Effective hole mass, band gap, effective electron mass and formation energy across crystals that contain selenium

The table lists effective hole mass, band gap, effective electron mass and formation energy for 15 crystals that contain selenium, calculated at the PBEsol level with GPAW.

```json
[
  {"crystal": "Lu4Cu4Se7S", "structure": "Imm2", "hole mass (mₑ)": 1.10, "band gap (eV)": 1.1, "electron mass (mₑ)": 0.24, "formation energy (eV/atom)": -0.973},
  {"crystal": "CaY2Se4", "structure": "spinel", "hole mass (mₑ)": 0.65, "band gap (eV)": 2.0, "electron mass (mₑ)": 0.47, "formation energy (eV/atom)": -1.877},
  {"crystal": "MgSeO4", "structure": "Cmcm", "hole mass (mₑ)": 2.03, "band gap (eV)": 3.0, "electron mass (mₑ)": 0.50, "formation energy (eV/atom)": -1.464},
  {"crystal": "Zn2CdTe2Se", "structure": "I-4m2", "hole mass (mₑ)": 0.16, "band gap (eV)": 0.8, "electron mass (mₑ)": 0.07, "formation energy (eV/atom)": -0.447},
  {"crystal": "Zn3Te2Se", "structure": "C222_1", "hole mass (mₑ)": 0.20, "band gap (eV)": 1.2, "electron mass (mₑ)": 0.09, "formation energy (eV/atom)": -0.479},
  {"crystal": "Cd4Se3S", "structure": "P-43m", "hole mass (mₑ)": 0.16, "band gap (eV)": 0.6, "electron mass (mₑ)": 0.06, "formation energy (eV/atom)": -0.580},
  {"crystal": "ZnGa2Te2Se2", "structure": "C2", "hole mass (mₑ)": 0.19, "band gap (eV)": 0.8, "electron mass (mₑ)": 0.19, "formation energy (eV/atom)": -0.463},
  {"crystal": "Mg2Pb3SeS4", "structure": "Imm2", "hole mass (mₑ)": 0.37, "band gap (eV)": 0.6, "electron mass (mₑ)": 0.26, "formation energy (eV/atom)": -0.830},
  {"crystal": "Na2Cd3Se2S2", "structure": "Cmm2", "hole mass (mₑ)": 0.35, "band gap (eV)": 1.0, "electron mass (mₑ)": 0.14, "formation energy (eV/atom)": -0.694},
  {"crystal": "Ag2GePbSe4", "structure": "I-4", "hole mass (mₑ)": 0.57, "band gap (eV)": 0.4, "electron mass (mₑ)": 0.40, "formation energy (eV/atom)": -0.172},
  {"crystal": "Al3InHg2Se8", "structure": "C2", "hole mass (mₑ)": 0.30, "band gap (eV)": 1.3, "electron mass (mₑ)": 0.14, "formation energy (eV/atom)": -0.616},
  {"crystal": "ZrSe2", "structure": "Pca2_1", "hole mass (mₑ)": 0.27, "band gap (eV)": 0.5, "electron mass (mₑ)": 1.23, "formation energy (eV/atom)": -1.247},
  {"crystal": "Cu4SeO", "structure": "P-43m", "hole mass (mₑ)": 0.42, "band gap (eV)": 1.1, "electron mass (mₑ)": 0.51, "formation energy (eV/atom)": -0.080},
  {"crystal": "Zn8Te7Se", "structure": "Pmm2", "hole mass (mₑ)": 0.21, "band gap (eV)": 1.0, "electron mass (mₑ)": 0.09, "formation energy (eV/atom)": -0.427},
  {"crystal": "Na5YSe2S2", "structure": "P2_1", "hole mass (mₑ)": 1.82, "band gap (eV)": 2.5, "electron mass (mₑ)": 0.32, "formation energy (eV/atom)": -1.275}
]
```

Effective electron mass and effective hole mass tend to increase together across the table. Compared with Lu4Cu4Se7S, ZrSe2 has a larger effective electron mass, 1.23 mₑ against 0.24 mₑ, but a smaller effective hole mass, 0.27 mₑ against 1.10 mₑ. Cu4SeO likewise departs from the trend relative to Na5YSe2S2, combining a larger effective electron mass (0.51 mₑ vs. 0.32 mₑ) with a smaller effective hole mass (0.42 mₑ vs. 1.82 mₑ).

Band gaps from PBEsol are usually smaller than measured ones. These calculations leave open whether all crystals can be made, and some are known only on paper.